# Calculated density and mean nearest-neighbour distance of crystals that contain tellurium

I calculated the density and mean nearest-neighbour distance of 12 crystals that contain tellurium with PBE+D3(BJ) in VASP and list the results in the table below. The mean atomic mass in the table is not a result of the calculations but follows directly from each formula.

| crystal | structure | density (g/cm³) | mean atomic mass (u) | mean nearest-neighbour distance (Å) |
|---|---|---|---|---|
| TeI | P-1 | 5.630 | 127 | 2.90 |
| BiSb3Te2Se2S2 | Cm | 6.217 | 105 | 2.81 |
| Mg2PTe2 | P6_3/mmc | 4.806 | 67 | 2.77 |
| ZrHf3Te4Se3S | Cm | 7.379 | 117 | 2.70 |
| TiPd2Te4Se2 | P3m1 | 7.456 | 103 | 2.65 |
| Ga2Tl2TeSe3 | P3m1 | 6.627 | 114 | 2.63 |
| As2Te2S | C2/m | 5.850 | 87 | 2.63 |
| HfTiTeSe2S | P3m1 | 6.529 | 91 | 2.59 |
| HfPtTeSe3 | Pm | 8.709 | 123 | 2.59 |
| W2Mo2TeSe6S | P3m1 | 8.260 | 99 | 2.53 |
| Os2TeSe3 | P3m1 | 9.716 | 124 | 2.53 |
| Fe2TeSe | P4/nmm | 7.014 | 80 | 2.43 |

In terms of mean nearest-neighbour distance, TeI (2.90 Å) and Fe2TeSe (2.43 Å) mark the two ends of the set. In general, the density is lower where the mean nearest-neighbour distance is larger, although the trend is not strict. An exception: TiPd2Te4Se2 has a larger mean nearest-neighbour distance than HfTiTeSe2S (2.65 Å against 2.59 Å), yet its density of 7.456 g/cm³ is higher than the 6.529 g/cm³ of HfTiTeSe2S.